The table lists work function and density of states near the Fermi level for 7 films with (101) faces, calculated at the AM05 level with SIESTA 5.4.2. Geometries come from an earlier relaxation with PBE.

```
crystal	crystal structure	film	work function (eV)	DOS within 0.2 eV of the Fermi level (states/eV per atom)
WSi2(101)	I4/mmm	12.0 Å	4.920	0.4
Cu3SO2(101)	–	8 Å, S at the surface	5.316	0.5
Cu3SeO2(101)	–	8 Å, Se at the surface	4.966	0.5
BaMn2As2(101)	I4/mmm	11.2 Å	3.480	0.7
CuO(101)	–	8 Å, O at the surface	5.362	0.7
NbNiSi(101)	P4_2/mmc	9.9 Å	3.065	0.9
NiRu(101)	P4/mmm	4.2 Å	5.016	1.5
```

- Across the table, the work function gives little indication of the density of states near the Fermi level.
- Cu3SeO2(101) and NiRu(101) match closely in work function, at 4.966 eV and 5.016 eV, yet their densities of states near the Fermi level are 0.5 states/eV per atom and 1.5 states/eV per atom.
- NiRu(101) has the highest density of states near the Fermi level (1.5 states/eV per atom), WSi2(101) the lowest (0.4 states/eV per atom).